Crystals of space group Cm that contain silver, with calculated band gaps

This entry gives band gaps for 8 crystals of space group Cm that contain silver. The values come from PBE calculations in GPAW. The crystal structures come from an earlier relaxation with PBEsol. Unlike the other columns, the mean atomic mass is derived from the formula.

| crystal | mean atomic mass (u) | band gap (eV) |
|---|---|---|
| Cs4LiV2AgO8 | 54.8 | 3.076 |
| LiLu4CuAg2S8 | 77.7 | 1.769 |
| K4AgAuSbAs | 82.2 | 1.086 |
| K4AgAuBiSb | 99.0 | 1.067 |
| Al5CoAg | 43.1 | 0.000 |
| Al3AgSn | 61.5 | 0.000 |
| In3AgSn | 114.2 | 0.000 |
| Al3NiAg3 | 66.2 | 0.000 |

Split the table by whether the crystals contain aluminium. The 3 that do have a mean band gap of 0.000 eV. The others average 1.400 eV. No clear trend connects mean atomic mass with band gap for these crystals.